The density, density of states near the Fermi level and formation energy given below for 12 crystals that contain iridium come from calculations with revPBE in SIESTA.

```
crystal,structure,density (g/cm³),DOS within 0.2 eV of the Fermi level (states/eV per atom),formation energy (eV/atom)
SrYIr4C4,F222,11.22,0.50,0.06
NiIr3Si4,Pm,10.90,0.26,-0.62
TiAlCoIr,Pmmm,9.80,0.58,-0.70
IrS2,Pnnm,8.30,0.87,-0.26
Ni2PtIrSi4,Pm,9.22,0.28,-0.56
TaIrO4,Cmmm,10.39,0.25,-1.69
ZrIr,CsCl type,13.00,0.93,-0.80
PdIr3Si3Ge,Pm,11.42,0.24,-0.58
CuAgIrRu,P3m1,13.00,0.82,0.18
Pt2Ir2Si3Ge,Pm,12.54,0.15,-0.59
Ir4Si3Ge,Pm,12.82,0.48,-0.56
Ni2Cu2Ir,R-3m,11.64,1.14,0.04
```

Within this table, the density of states near the Fermi level and the density show no clear relation to each other. Averaged over the 3 crystals that contain germanium, the density is 12.26 g/cm³, whereas the remaining crystals average 10.83 g/cm³. Whether every one of these crystals can actually be made is not something these calculations show, and some are known only on paper.